Calculations with HSE12 in VASP gave the minimum direct gaps of 6 crystals of three elements. The table shows the results. Before these calculations, the structures were relaxed with a different method, r2SCAN. The formula alone gives the mean atomic mass. No calculation is needed for it.

```
crystal,mean atomic mass (u),minimum direct gap (eV)
V2MoO8 (Cmm2),30,3.087
Ta2MoO8 (Cmm2),53,3.159
Nb2MoO8 (Cmm2),37,3.342
TiRuTe (half-Heusler),92,2.163
MgBeC4 (Cmmm),14,4.003
V2ZnO6 (C2/m),29,4.138
```

Of all crystals here, V2ZnO6 has the largest minimum direct gap, with 4.138 eV. At the other end is TiRuTe, with 2.163 eV. Crystals with a higher mean atomic mass mostly have a smaller minimum direct gap. Ta2MoO8 and V2MoO8 go against this trend. Ta2MoO8 has the higher mean atomic mass of the two, 53 u against 30 u. Yet its minimum direct gap is larger: 3.159 eV against 3.087 eV. The series V2MoO8 3.087 eV, Nb2MoO8 3.342 eV, Ta2MoO8 3.159 eV changes one element down a group. Its minimum direct gap follows no single direction.